### Calculated lattice parameter a and density of crystals of space group P-3m1 that contain phosphorus

Using the unnamed code with PBE, we calculated the lattice parameter a and density of 8 crystals of space group P-3m1 that contain phosphorus. Here are the numbers. The mean atomic mass needs no calculation of this kind, since the formula fixes it.

```
crystal	a (Å)	density (g/cm³)	mean atomic mass (u)
SrCd2P2	4.38	5.113	74.9
BaCaGa4P4	3.93	4.219	58.0
CoNiAsP	3.48	7.022	55.9
CoNiP2	3.41	6.070	44.9
TiMnP2	3.40	4.742	41.2
NbMnP2	3.32	6.030	52.4
VMnP2	3.19	5.352	42.0
MnCrP2	3.15	5.647	42.2
```

For the lattice parameter a, the range runs from 3.15 Å for MnCrP2 up to 4.38 Å for SrCd2P2. On the whole, the mean atomic mass goes up with the lattice parameter a: where the lattice parameter a is larger, the mean atomic mass is mostly higher too.

The trend does not hold for TiMnP2 and MnCrP2. The lattice parameter a is 3.40 Å for TiMnP2 and 3.15 Å for MnCrP2, while the mean atomic mass is 41.2 u for TiMnP2, which is lower than the 42.2 u of MnCrP2. If we take only the 4 crystals that contain manganese, the mean lattice parameter a is 3.26 Å. For the rest it is 3.80 Å.